## On the density and volume per atom of crystals that contain iridium

In the table that follows, 9 crystals that contain iridium are listed together with their density and volume per atom, as calculated with PBE in VASP 6.6.1. No calculation enters the mean atomic mass, which is fixed by the formula of each crystal.

| crystal | mean atomic mass (u) | density (g/cm³) | volume per atom (Å³) |
|---|---|---|---|
| InCuIr4O8 (F-43m) | 76.8 | 10.13 | 12.6 |
| CoNi5Ir2Si8 (Pm) | 60.1 | 7.78 | 12.8 |
| Ni2IrSi6 (I4/mmm) | 53.1 | 6.25 | 14.1 |
| Al3Ir (C2/m) | 68.3 | 7.65 | 14.8 |
| PtIrSi4 (P4/mmm) | 83.3 | 8.68 | 15.9 |
| Al7Pt4Ir (P2/m) | 96.8 | 9.24 | 17.4 |
| Nb6AuIr (P-4m2) | 118.3 | 11.21 | 17.5 |
| CaIrS3 (Cmcm) | 65.7 | 5.78 | 18.9 |
| LaIr2 (cubic Laves) | 174.5 | 15.00 | 19.3 |

As a rule, though not without exceptions, the crystals with the higher mean atomic masses are also those with the higher densities. Comparison of Al3Ir with CoNi5Ir2Si8 shows a departure from this pattern. The mean atomic mass of Al3Ir is higher (68.3 u compared with 60.1 u), whereas its density is lower (7.65 g/cm³ compared with 7.78 g/cm³).